The shear modulus, mean nearest-neighbour distance and elastic constant C13 of 13 crystals of space group P3m1 were computed at the Stillinger-Weber level with LAMMPS. The table below collects the results.

| crystal | shear modulus (GPa) | mean nearest-neighbour distance (Å) | C13 (GPa) |
|---|---|---|---|
| Zn5CdSeS5 | 32 | 2.36 | 58 |
| Zn7HgTe2S6 | 35 | 2.40 | 67 |
| Zn4TeSe3 | 32 | 2.48 | 46 |
| Zn2Hg2Te2SeS | 22 | 2.51 | 41 |
| ZnCd2Se3 | 30 | 2.53 | 33 |
| Cd3Hg5S8 | 30 | 2.53 | 42 |
| Cd5Hg3SeS7 | 33 | 2.53 | 37 |
| Hg3SeS2 | 22 | 2.55 | 44 |
| Zn2Hg4Te3S3 | 18 | 2.56 | 52 |
| Zn4Te3Se | 26 | 2.57 | 43 |
| Cd4TeSe3 | 27 | 2.64 | 29 |
| Hg4TeSe3 | 17 | 2.65 | 35 |
| Cd4HgTe5 | 19 | 2.80 | 28 |

At 67 GPa, Zn7HgTe2S6 showed the highest elastic constant C13 of the table. Cd4HgTe5 showed the lowest elastic constant C13, at 28 GPa. A larger mean nearest-neighbour distance generally went together with a lower elastic constant C13. One exception was Zn2Hg4Te3S3: its mean nearest-neighbour distance was larger than that of Zn2Hg2Te2SeS (2.56 Å against 2.51 Å), yet its elastic constant C13 was higher (52 GPa against 41 GPa). For Zn4TeSe3 46 GPa, Cd4TeSe3 29 GPa, Hg4TeSe3 35 GPa, in which one element moved down its group, the elastic constant C13 did not follow a single direction. Of the entries, 7 contain sulfur. Their mean elastic constant C13 was 49 GPa, compared with 36 GPa for the others.